This table collects lattice parameter c, formation energy and mean nearest-neighbour distance for 17 crystals of the WC type, all obtained from rSCAN calculations in GPAW 26.7.0.

```
crystal   c (Å)  formation energy (eV/atom)  mean nearest-neighbour distance (Å)
GaP      3.1097                        0.11                                 2.59
SnSb     5.6495                        0.29                                 3.34
MoP      3.1791                       -0.74                                 2.45
NbP      3.3205                       -1.13                                 2.54
AlRu     3.8593                       -0.51                                 2.55
TaAl     4.6147                       -0.22                                 2.86
AlN      2.5605                       -0.75                                 2.07
TiAl     4.6211                       -0.28                                 2.84
IrRu     4.3316                       -0.02                                 2.67
TaP      3.3151                       -1.05                                 2.53
NbAl     4.6356                       -0.22                                 2.87
WN       2.8903                       -0.19                                 2.19
WP       3.1931                       -0.46                                 2.46
AlW      4.4382                        0.00                                 2.76
CuRu     4.3299                        0.33                                 2.62
SiC      2.5487                        1.14                                 2.08
RuSi     3.5821                       -0.45                                 2.46
```

Crystals with a larger mean nearest-neighbour distance mostly have a larger lattice parameter c as well. One exception is GaP against RuSi: GaP has the larger mean nearest-neighbour distance (2.59 Å against 2.46 Å), yet its lattice parameter c is smaller (3.1097 Å against 3.5821 Å). SnSb has the largest mean nearest-neighbour distance in the table, 3.34 Å, and AlN the smallest, 2.07 Å.